Below are 10 crystals with the rock-salt structure. The lattice parameter a and density in the table come from MS2 calculations run in GPAW. The mean atomic mass is not a calculated result. It follows directly from the chemical formula.

| crystal | a (Å) | mean atomic mass (u) | density (g/cm³) |
|---|---|---|---|
| RbI | 7.4207 | 106.18 | 3.45 |
| GeTe | 5.8770 | 100.11 | 6.55 |
| ZnTe | 5.6319 | 96.49 | 7.18 |
| LaP | 6.0418 | 84.94 | 5.12 |
| KI | 7.0851 | 83.00 | 3.10 |
| GeSe | 5.5707 | 75.80 | 5.82 |
| NaI | 6.4527 | 74.95 | 3.71 |
| GeS | 5.3797 | 52.34 | 4.47 |
| ScP | 5.3193 | 37.97 | 3.35 |
| AlN | 4.0445 | 20.49 | 4.12 |

There is a tendency for the lattice parameter a to be larger where the mean atomic mass is higher. GeTe has a higher mean atomic mass than KI (100.11 u vs. 83.00 u), yet the lattice parameter a of GeTe is smaller: 5.8770 Å vs. 7.0851 Å. The lattice parameter a rises steadily down the group in NaI 6.4527 Å, KI 7.0851 Å, RbI 7.4207 Å.